Crystals that contain selenium: minimum direct gap and formation energy

This entry covers 9 crystals that contain selenium. Their minimum direct gap and formation energy come from r2SCAN calculations run in the unnamed code.

<table>
<tr><th>crystal</th><th>structure</th><th>minimum direct gap (eV)</th><th>formation energy (eV/atom)</th></tr>
<tr><td>MoSeO6</td><td>Cmmm</td><td>0.5</td><td>-1.0507</td></tr>
<tr><td>Ba3SiSe</td><td>P3m1</td><td>0.6</td><td>-0.9657</td></tr>
<tr><td>Pb2SeS</td><td>R-3m</td><td>0.7</td><td>-0.6839</td></tr>
<tr><td>Pb7SeS6</td><td>C2/m</td><td>0.7</td><td>-0.6882</td></tr>
<tr><td>Cd3Te2Se</td><td>P3m1</td><td>0.7</td><td>-0.6159</td></tr>
<tr><td>Ca2Zn3Te3Se2</td><td>R3m</td><td>1.0</td><td>-1.0464</td></tr>
<tr><td>CdPbTeSe</td><td>R3m</td><td>1.2</td><td>-0.5420</td></tr>
<tr><td>Cd2PbSe2S</td><td>I-4m2</td><td>1.4</td><td>-0.6369</td></tr>
<tr><td>MgZnSeS</td><td>P3m1</td><td>2.3</td><td>-1.1852</td></tr>
</table>

The formation energy does not follow the minimum direct gap in any clear way here. For the 3 crystals that contain cadmium, the mean formation energy is -0.5983 eV/atom, while the other crystals average -0.9367 eV/atom.